I calculated the Young's modulus, minimum optical phonon frequency, maximum zone-centre phonon frequency without LO shift and bulk modulus of 9 crystals of space group C2/m with MACE-MPA-0, running MACE 0.3.16, and set out the values in the table below.

```
crystal     Young's modulus (GPa)  min. optical phonon at Γ (cm⁻¹)  max. phonon at Γ, no LO shift (cm⁻¹)  bulk modulus (GPa)
Hf2Ti3NbC6                 458.42                           126.17                                 690.3              261.83
Fe7Co                      258.88                           117.00                                 273.2              213.81
Nb2Co7                     223.63                            83.94                                 355.1              235.94
NbVGa6                     184.13                            85.23                                 212.1              124.00
Mg6ZnGeSe8                  95.94                            37.98                                 284.6               62.61
BaWP2O8                     68.39                            37.73                                1101.6               54.93
Al5Cu                       60.00                            86.93                                 297.1               83.46
LuAlSe3                     36.50                            38.35                                 321.9               48.33
In3Cu5O4                    17.89                           -54.96                                 652.5               57.69
```

The highest Young's modulus in the table belongs to Hf2Ti3NbC6 and the lowest to In3Cu5O4. I find that Young's modulus and bulk modulus tend to rise together: where the Young's modulus is higher, the bulk modulus is usually higher as well. I note an exception in Fe7Co and Nb2Co7. Although Fe7Co has a higher Young's modulus (258.88 GPa) than Nb2Co7 (223.63 GPa), its bulk modulus of 213.81 GPa is lower than the 235.94 GPa found for Nb2Co7. If I take only the 3 crystals that contain niobium, the mean Young's modulus comes to 288.73 GPa. The remaining crystals give a mean of 89.60 GPa. I list imaginary phonon frequencies as negative numbers in the table. Any such value shows that the crystal, as given here, is not a stable structure. I should add that these calculations say nothing about whether each of these crystals can actually be made. Some are known only from calculations.